# Computed Fermi velocity and density of states near the Fermi level of crystals that contain aluminium

Below are 11 crystals that contain aluminium. Their Fermi velocity and density of states near the Fermi level come from calculations with BLYP, run in VASP. The crystal structures were relaxed beforehand with PBEsol, a different method from the one used for these values. One column needs no calculation at all. The mean atomic mass comes straight from the chemical formula.

```
crystal  structure  mean atomic mass (u)  mean Fermi velocity (×10⁵ m/s)  DOS within 0.2 eV of the Fermi level (states/eV per atom)
Ti2AlCo     P4/mmm                  45.4                            2.53                                                       1.27
Ti2AlRu     P4/mmm                  55.9                            2.64                                                       0.92
Ti2AlCu     P4/mmm                  46.6                            2.98                                                       1.13
AlAuTe2       P3m1                 119.8                            3.01                                                       0.26
Ti2AlRh     P4/mmm                  56.4                            3.29                                                       1.09
AlMo3         R-3m                  78.7                            4.34                                                       0.84
Ta3Al         R-3m                 142.5                            4.50                                                       0.83
Nb3Al         R-3m                  76.4                            4.54                                                       0.81
AlW3          R-3m                 144.6                            4.63                                                       0.68
AlRe3         R-3m                 146.4                            4.65                                                       0.75
Al2RhRu     P4/mmm                  64.5                            5.82                                                       0.38
```

Most crystals with a higher density of states near the Fermi level have a lower mean atomic mass. This is a tendency, not a strict rule. Ta3Al and Al2RhRu go against this tendency. Ta3Al has the higher density of states near the Fermi level of the two (0.83 states/eV per atom and 0.38 states/eV per atom), but its mean atomic mass of 142.5 u is higher than that of Al2RhRu, which is 64.5 u. Although AlMo3 and Ta3Al agree closely in density of states near the Fermi level (0.84 states/eV per atom against 0.83 states/eV per atom), they differ clearly in mean atomic mass. The values are 78.7 u and 142.5 u.